Calculated formation energy, mean nearest-neighbour distance and density of crystals that contain tellurium

We calculated the formation energy, mean nearest-neighbour distance and density of 7 crystals that contain tellurium with WC, using SIESTA, and list them in the following table. The mean atomic mass is taken from the formulas. It is not an output of the calculations.

```
crystal,structure,formation energy (eV/atom),mean nearest-neighbour distance (Å),density (g/cm³),mean atomic mass (u)
BaTiTe3,P6_3/mmc,-1.148,2.968,6.09,113.6
Sc4GeSnTe8,C222,-0.848,2.882,5.63,99.4
Pb2TeSe,P4/mmm,-0.469,3.160,8.17,155.2
TaWTe3Se,Pm,-0.250,2.722,9.39,137.8
Mn2Cd2Te3Se,P3m1,-0.170,2.855,6.75,99.6
Ge2Sb2Te5,Cm,-0.059,2.876,6.16,114.1
PtTe,P4_2/mmc,0.078,2.614,10.12,161.3
```

BaTiTe3 sits at the bottom of the formation energy range with -1.148 eV/atom, and PtTe at the top with 0.078 eV/atom. Crystals with a larger mean nearest-neighbour distance tend to have a lower formation energy. The trend does not hold for Ge2Sb2Te5 and TaWTe3Se, among others: Ge2Sb2Te5 has the larger mean nearest-neighbour distance of the two (2.876 Å against 2.722 Å) but a higher formation energy (-0.059 eV/atom against -0.250 eV/atom). For Sc4GeSnTe8 and Ge2Sb2Te5, the mean nearest-neighbour distance is almost the same, 2.882 Å and 2.876 Å, whereas the formation energy is clearly different, -0.848 eV/atom and -0.059 eV/atom.